We used VASP with PBE to calculate the density and volume per atom of 10 crystals of four elements, and the table summarizes what came out. The mean atomic mass listed in the table is taken from the formula rather than from the calculations.

| crystal | structure | density (g/cm³) | mean atomic mass (u) | volume per atom (Å³) |
|---|---|---|---|---|
| Li4NbBeP3 | P-43m | 2.302 | 24.7 | 17.8 |
| ScAlSbP3 | P4/mmm | 3.819 | 47.8 | 20.8 |
| Be2Ag2BAs | P4/mmm | 5.298 | 53.2 | 16.7 |
| MgZn2TeS2 | Pmmm | 3.991 | 57.8 | 24.1 |
| ZnBe2Te2Se | I4/mmm | 4.582 | 69.6 | 25.2 |
| SiGeTe2S2 | I4/mmm | 5.021 | 70.0 | 23.1 |
| ScIn3SbP | P4/mmm | 4.872 | 90.4 | 30.8 |
| Ga2TlBSb4 | Cm | 6.089 | 105.2 | 28.7 |
| CdAg2SiTe4 | I-4 | 5.551 | 108.3 | 32.4 |
| BaPtPbSe3 | P3m1 | 7.815 | 129.4 | 27.5 |

Of all the crystals listed, BaPtPbSe3 has the highest density (7.815 g/cm³) and Li4NbBeP3 the lowest (2.302 g/cm³). There is a general tendency for the density to be higher where the mean atomic mass is higher.

A counterexample is ZnBe2Te2Se, whose mean atomic mass (69.6 u) is higher than that of Be2Ag2BAs (53.2 u) but whose density (4.582 g/cm³) is lower than the value for Be2Ag2BAs (5.298 g/cm³). The lower density of ZnBe2Te2Se compared with Be2Ag2BAs comes from its larger volume per atom, 25.2 Å³ against 16.7 Å³. Since density is mean atomic mass over volume per atom, this more than makes up for the heavier atoms of ZnBe2Te2Se.